# Computed elastic constant C33, elastic constant C13, mean nearest-neighbour distance and maximum zone-centre phonon frequency without LO shift for crystals of space group P4/mmm that contain oxygen

This report covers 19 crystals of space group P4/mmm that contain oxygen. Their elastic constant C33, elastic constant C13, mean nearest-neighbour distance and maximum zone-centre phonon frequency without LO shift were obtained from PET-OMat-S calculations carried out in UPET and are given in the following table.

| crystal | C33 (GPa) | C13 (GPa) | mean nearest-neighbour distance (Å) | max. phonon at Γ, no LO shift (cm⁻¹) |
|---|---|---|---|---|
| TcWO6 | 561 | 38.4 | 1.889 | 934.5 |
| Ca4Mn2Ga2O11 | 217 | 65.7 | 2.043 | 876.3 |
| CrW2O9 | 399 | -7.1 | 1.908 | 866.5 |
| La2NiSiO6 | 322 | 112.6 | 1.997 | 855.9 |
| ReTcO6 | 569 | 52.6 | 1.883 | 847.8 |
| WSeO6 | 432 | -10.3 | 1.873 | 814.9 |
| Al2SnPbO6 | 281 | 110.7 | 2.020 | 809.0 |
| Sr2TaVO6 | 327 | 80.7 | 2.158 | 791.5 |
| Ca2TiCoO6 | 248 | 96.8 | 2.042 | 759.5 |
| CdSnSeO2 | 84 | 26.8 | 2.328 | 711.4 |
| TaFePb2O6 | 237 | 97.7 | 2.138 | 703.1 |
| La2AlFeO6 | 270 | 60.6 | 2.064 | 680.3 |
| Ba2TaMnO6 | 137 | 78.0 | 2.168 | 668.8 |
| Ba2Ca2HgPd3O8 | 117 | 35.9 | 2.190 | 614.4 |
| Ba2VSbO6 | 217 | 73.0 | 2.187 | 580.0 |
| SnPbSeO2 | 119 | 29.0 | 2.386 | 530.9 |
| Ba2VAsO6 | 209 | 71.0 | 2.155 | 529.6 |
| VPb2AsO6 | 222 | 103.5 | 2.116 | 492.6 |
| SrTaSeO2 | 157 | 36.9 | 2.335 | 452.1 |

The values of elastic constant C13 and elastic constant C33 do not appear to be related in any systematic way here. A distinction can be drawn between the 3 crystals that contain tungsten, with a mean elastic constant C13 of 7.0 GPa, and the rest, with 70.7 GPa. Of the crystals in the table, La2NiSiO6 has the highest elastic constant C13, at 112.6 GPa, and WSeO6 the lowest, at -10.3 GPa.